For 9 crystals that contain aluminium I calculated the bulk modulus, minimum optical phonon frequency, elastic constant C33 and maximum zone-centre phonon frequency without LO shift with PBEsol, using the unnamed plane-wave code, and collected the results below.

| crystal | structure | bulk modulus (GPa) | min. optical phonon at Γ (cm⁻¹) | C33 (GPa) | max. phonon at Γ, no LO shift (cm⁻¹) |
|---|---|---|---|---|---|
| AlCoCu2 | P4mm | 172.68 | 184.3 | 209.59 | 339.5 |
| Ta2Al3Cu | R-3m | 172.51 | 124.0 | 373.27 | 551.3 |
| Al3GaIn2N6 | P3m1 | 170.59 | 58.5 | 333.73 | 801.5 |
| TiAl2Pt | P4/mmm | 150.34 | 123.5 | 179.27 | 326.5 |
| Zr3Al3Ag2Pd | P-62m | 131.91 | 114.1 | 184.32 | 335.6 |
| TiTaVAl5 | P4/mmm | 131.36 | 143.4 | 228.79 | 350.5 |
| Al2PN | P3m1 | 116.82 | 144.7 | 254.55 | 642.8 |
| Al3Ga2AsP4 | R3m | 82.72 | 54.8 | 163.41 | 462.6 |
| Th3Al2 | P4/mbm | 70.37 | 43.0 | 83.64 | 321.2 |

On the whole, elastic constant C33 goes up with maximum zone-centre phonon frequency without LO shift: where the maximum zone-centre phonon frequency without LO shift is higher, the elastic constant C33 tends to be higher too. Compare Al3Ga2AsP4 and AlCoCu2: Al3Ga2AsP4 has a maximum zone-centre phonon frequency without LO shift of 462.6 cm⁻¹ and AlCoCu2 one of 339.5 cm⁻¹, so Al3Ga2AsP4 has the higher maximum zone-centre phonon frequency without LO shift. Its elastic constant C33 is lower, though: 163.41 GPa for Al3Ga2AsP4, 209.59 GPa for AlCoCu2. The highest elastic constant C33 belongs to Ta2Al3Cu (373.27 GPa), the lowest to Th3Al2 (83.64 GPa).